Calculated defect formation energy and maximum shift of a host atom for point defects in crystals that contain copper

This file covers 10 point defects in crystals that contain copper. Their defect formation energy and maximum shift of a host atom are results of calculations with MACE-MPA-0 in MACE, not measured values.

```
crystal       crystal structure                                                defect  defect formation energy (eV)  max. shift of a host atom (Å)
ZnCu2SnSe2S2               Fmm2                      S interstitial, cell of 33 atoms                         1.641                           1.07
TaCuO3                     Cmcm                          Cu vacancy, cell of 29 atoms                        -0.480                           0.50
GaInCu2O4                 P-6m2                      O interstitial, cell of 49 atoms                        -0.140                           0.21
Al4CuIrRu2                 Pmmm  Al vacancy (next to 4 Cu and 4 Ru), cell of 31 atoms                         2.794                           0.15
Cu2Sb                    P4/nmm                          Sb vacancy, cell of 23 atoms                         1.405                           0.13
Al2NiCu                  P4/mmm                   Al-on-Ni antisite, cell of 32 atoms                         2.312                           0.10
FeCuIr4Se8                F-43m                   Fe-on-Ir antisite, cell of 28 atoms                         0.154                           0.08
CuPd2Sn                  P4/mmm                          Sn vacancy, cell of 31 atoms                         1.676                           0.07
Cu                          hcp                      H interstitial, cell of 37 atoms                         0.233                           0.04
In3Cu8Sn                    R3m            Cu vacancy (site 1 of 4), cell of 35 atoms                         0.645                           0.04
```

Within the table, the defect formation energy is highest for the Al vacancy in Al4CuIrRu2, at 2.794 eV, and lowest for the Cu vacancy in TaCuO3, at -0.480 eV. Within the present data, the defect formation energy gives little indication of the maximum shift of a host atom. Defect energies are given for neutral defects, with atoms exchanged with the pure elements.